## Table of maximum atomic spin moment and gap between filled and empty levels for point defects in crystals that contain zinc

Calculations with HSE06, performed in the unnamed plane-wave code, yield the maximum atomic spin moment and gap between filled and empty levels of the 11 point defects in crystals that contain zinc listed below. The structures used here are those obtained earlier by relaxation with PBE.

| crystal | crystal structure | defect | max. spin moment of an atom (μB) | gap between filled and empty levels (eV) |
|---|---|---|---|---|
| MgZnW2O8 | P2 | V-doped, cell of 48 atoms | 0.29 | 0.211 |
| ZnCdO2 | P-4m2 | Zn vacancy, cell of 31 atoms | 0.36 | 0.000 |
| MnZnO2 | P1 | O vacancy (site 3 of 4), cell of 31 atoms | 4.03 | 2.439 |
| ZnCdGeSnO6 | R3 | Al-doped, cell of 40 atoms | 0.11 | 0.000 |
| V2ZnO6 | C2 | O vacancy (site 3 of 3), cell of 35 atoms | 0.69 | 1.470 |
| MgZnSi2N4 | P2_1 | N vacancy (site 1 of 4), cell of 31 atoms | 0.07 | 1.327 |
| Zn2Al3InO8 | Cm | Au-doped, cell of 28 atoms | 0.31 | 1.509 |
| MgZnCd2S2O2 | Amm2 | P-doped, cell of 32 atoms | 0.29 | 0.000 |
| MgZnO2 | P-4m2 | Zn vacancy, cell of 31 atoms | 0.38 | 0.000 |
| ZrZnF6 | Fm-3m | Zr vacancy, cell of 31 atoms | 0.43 | 0.000 |
| Zn5CdO6 | P3m1 | Cu-doped, cell of 36 atoms | 0.64 | 0.000 |

The largest maximum atomic spin moment in the table belongs to the O vacancy in MnZnO2, with 4.03 μB, and the smallest to the N vacancy in MgZnSi2N4, with 0.07 μB. No systematic dependence of the maximum atomic spin moment on the gap between filled and empty levels can be discerned among the crystals listed.